Computed formation energy and transverse speed of sound of crystals that contain iridium

Calculations with VASP at the PBE level supply the formation energy and transverse speed of sound of the 8 crystals that contain iridium assembled in the table.

| crystal | formation energy (eV/atom) | transverse speed of sound (km/s) |
|---|---|---|
| AgIrW2 (Pmm2) | 0.244 | 2.6 |
| Ni3Ir (Cu3Au type) | 0.041 | 2.9 |
| NiIr (P4/mmm) | 0.040 | 2.8 |
| PtIrW2 (Pmm2) | -0.284 | 3.0 |
| IrMoSi (half-Heusler) | -0.284 | 2.5 |
| IrRu3O8 (Cmmm) | -1.003 | 3.5 |
| Al3Rh2Ir (P-3m1) | -1.039 | 3.2 |
| Ir2RuWO8 (Cmmm) | -1.183 | 3.0 |

The transverse speed of sound spans the range from 2.5 km/s for IrMoSi to 3.5 km/s for IrRu3O8. In most of these crystals a higher transverse speed of sound is matched by a lower formation energy, although this holds as a tendency rather than a rule. One departure from the trend concerns Ni3Ir and IrMoSi. Although the transverse speed of sound of Ni3Ir is higher, at 2.9 km/s compared with 2.5 km/s, its formation energy is higher, 0.041 eV/atom against -0.284 eV/atom. Likewise, IrRu3O8 has a higher transverse speed of sound than Ir2RuWO8, with 3.5 km/s against 3.0 km/s, but its formation energy of -1.003 eV/atom is nonetheless higher than that of Ir2RuWO8, which is -1.183 eV/atom.